## Point defects in crystals that contain tungsten: outward shift of the neighbours and maximum shift of a host atom

The following outward shift of the neighbours and maximum shift of a host atom values were obtained from LAMMPS calculations with EAM. The set comprised 11 point defects in crystals that contain tungsten.

```
crystal	crystal structure	defect	mean outward shift of neighbours (Å)	max. shift of a host atom (Å)
Ta3W4	R3	W vacancy (site 2 of 2), cell of 34 atoms	-0.07	0.126
TaCoW2	F-43m	W vacancy (next to 4 Co and 4 W), cell of 31 atoms	-0.07	0.129
W3Mo	P2/m	W vacancy (site 2 of 2), cell of 31 atoms	-0.06	0.078
W3Mo5	C2/m	W vacancy (next to 5 Mo and 3 W), cell of 31 atoms	-0.06	0.083
W2Mo3	C2/m	Mo vacancy (site 1 of 2), cell of 24 atoms	-0.05	0.074
TaWMo	I4mm	Ta vacancy, cell of 26 atoms	-0.04	0.048
Ta7W	Im-3m	Ta-on-W antisite, cell of 32 atoms	-0.01	0.043
W7Mo	P-4m2	Mo vacancy, cell of 31 atoms	-0.01	0.144
TaW	Cmmm	Ta-on-W antisite, cell of 32 atoms	0.00	0.033
WMo8	I4/mmm	W-on-Mo antisite (next to 6 Mo and 2 W), cell of 27 atoms	0.00	0.005
Ta3W2	Fmmm	Ta-on-W antisite, cell of 35 atoms	0.01	0.037
```

The Mo vacancy in W7Mo came out with the largest maximum shift of a host atom, 0.144 Å. At the other end, the W-on-Mo antisite in WMo8 gave 0.005 Å. As a rule, where the maximum shift of a host atom was larger, the outward shift of the neighbours was smaller. The trend did not hold for the Mo vacancy in W7Mo compared with the W vacancy in W3Mo. Although the Mo vacancy in W7Mo had the larger maximum shift of a host atom (0.144 Å versus 0.078 Å), its outward shift of the neighbours (-0.01 Å) was larger than that of the W vacancy in W3Mo (-0.06 Å).